For this screening we calculated the Fermi velocity and density of states near the Fermi level of 7 crystals that contain nitrogen using AM05 as implemented in SIESTA 5.4.2, and the results are collected in the table. We took structures that had already been relaxed with PBEsol. The mean atomic mass listed for each crystal is fixed by its formula and is not an outcome of the calculations.

| crystal | structure | mean Fermi velocity (×10⁵ m/s) | mean atomic mass (u) | DOS within 0.2 eV of the Fermi level (states/eV per atom) |
|---|---|---|---|---|
| MnN | wurtzite | 2.75 | 34.5 | 0.81 |
| TiNbN2 | P-3m1 | 3.06 | 42.2 | 0.68 |
| VMoN2 | P4/mmm | 3.99 | 43.7 | 0.81 |
| AlGaAsN | Pmm2 | 4.50 | 46.4 | 0.16 |
| ZrNbN2 | P-6m2 | 4.39 | 53.0 | 0.38 |
| GaSbAsN | Pmm2 | 5.89 | 70.1 | 0.23 |
| TaN | NiAs type | 4.44 | 97.5 | 0.17 |

There is a general tendency for a higher Fermi velocity to come with a lower density of states near the Fermi level, with some exceptions. Not every crystal fits, though. VMoN2 has a Fermi velocity of 3.99 ×10⁵ m/s against 3.06 ×10⁵ m/s for TiNbN2, but its density of states near the Fermi level, at 0.81 states/eV per atom, is higher than the 0.68 states/eV per atom of TiNbN2.